## Table of densities of states near the Fermi level for crystals of space group P3m1

This table holds the densities of states near the Fermi level that I calculated for 9 crystals of space group P3m1. The calculations were done with r2SCAN in VASP 6.6.1. For the structures, I used those obtained earlier by relaxation with PBEsol. The mean atomic mass is not a result of the calculations. It follows directly from the formula.

```
crystal     DOS within 0.2 eV of the Fermi level (states/eV per atom)  mean atomic mass (u)
Co2Ni2GePb                                                      0.849                  85.8
In2Ni2Pd                                                        0.516                  90.7
Al3CuIrMo3                                                      0.468                  78.1
ZrSi2Ge2C                                                       0.426                  50.8
CuBiSe2                                                         0.416                 107.6
InNi2AuSb                                                       0.377                 110.2
AuBiTe2                                                         0.250                 165.3
AlAuSe2                                                         0.178                  95.5
Li3Ag3AsP                                                       0.025                  56.3
```

- I find the highest density of states near the Fermi level for Co2Ni2GePb (0.849 states/eV per atom) and the lowest for Li3Ag3AsP (0.025 states/eV per atom).
- Comparing the density of states near the Fermi level with the mean atomic mass, I find no consistent pattern.
- For the 3 crystals that contain nickel, the density of states near the Fermi level averages 0.581 states/eV per atom. For all other crystals in the table it averages 0.294 states/eV per atom.